# Density of states near the Fermi level and formation energy of crystals that contain silicon

Calculated values (PBE, GPAW 26.7.0) of the density of states near the Fermi level and formation energy for 18 crystals that contain silicon follow. The mean atomic mass is not a calculated result. It follows from the formula.

| crystal | structure | mean atomic mass (u) | DOS within 0.2 eV of the Fermi level (states/eV per atom) | formation energy (eV/atom) |
|---|---|---|---|---|
| AuPtSi2 | P2_1/m | 112.1 | 0.31 | -0.2278 |
| NbMoSi | P-62m | 72.3 | 0.41 | -0.5570 |
| SrAl2Si2 | P-3m1 | 39.6 | 0.13 | -0.2996 |
| Pt6SiGeSn | P-6 | 154.4 | 0.19 | -0.4263 |
| Co2PdPtSi4 | Pm | 66.5 | 0.29 | -0.5267 |
| HfTi2NbSi4 | Pmm2 | 59.9 | 0.59 | -0.4528 |
| Zr3HfSi3Ge | Pm | 76.1 | 0.26 | -0.8786 |
| ZrNbSiB | R3m | 55.8 | 0.38 | -0.5076 |
| Co2SiGe | C2/m | 54.6 | 0.50 | -0.3403 |
| LaTaFe4Si4 | C2/m | 65.6 | 0.88 | -0.4062 |
| HfTaSi | Amm2 | 129.2 | 0.71 | -0.3140 |
| Ti3V3Si2Ge | P-62m | 47.2 | 1.01 | -0.5393 |
| KLaSi4 | Pmmm | 48.4 | 0.46 | -0.2080 |
| ScZr3Si4 | Imm2 | 53.9 | 0.45 | -0.9205 |
| Pd3IrSi4 | Pm | 78.0 | 0.23 | -0.5777 |
| Ni6SiGeSn | P-6 | 63.5 | 0.29 | -0.3080 |
| Si3Sn | C2 | 50.7 | 0.19 | 0.2484 |
| TaNbSi2 | P4/mmm | 82.5 | 0.65 | -0.1358 |

Formation energy ranges from -0.9205 eV/atom for ScZr3Si4 to 0.2484 eV/atom for Si3Sn. Sorting by mean atomic mass gives no recognisable order in formation energy. Co2SiGe (mean atomic mass 54.6 u) and ScZr3Si4 (mean atomic mass 53.9 u) are close in mean atomic mass but differ clearly in formation energy, -0.3403 eV/atom against -0.9205 eV/atom.